### Table of density, net spin moment per atom and lattice parameter a for crystals of space group P3m1

The table below lists the density, net spin moment per atom and lattice parameter a of 11 crystals of space group P3m1, all calculated with PBE+D3(BJ) in VASP.

```
crystal	density (g/cm³)	net moment per atom (μB)	a (Å)
Ti2VMoS8	3.9	0.065	3.219
V2Sn2SeS7	4.5	0.171	3.494
NbFeS4	4.5	0.299	3.262
NaIn2CuI8	5.6	0.018	4.168
Nb3MoSe4S4	5.8	0.023	3.321
VWSe2S2	7.0	0.131	3.215
V3WTeSe7	7.0	0.215	3.314
Hf3V2Te2Se8	7.4	0.152	3.625
VW2MoSe8	8.1	0.070	3.283
Pt2Re2SeS7	8.2	0.009	3.296
VWTe2Se2	8.3	0.138	3.400
```

The largest net spin moment per atom belongs to NbFeS4 (0.299 μB). The smallest net spin moment per atom belongs to Pt2Re2SeS7 (0.009 μB). The density does not follow the net spin moment per atom in any obvious direction for this set. The 3 crystals that contain molybdenum have a mean net spin moment per atom of 0.053 μB, the others one of 0.142 μB.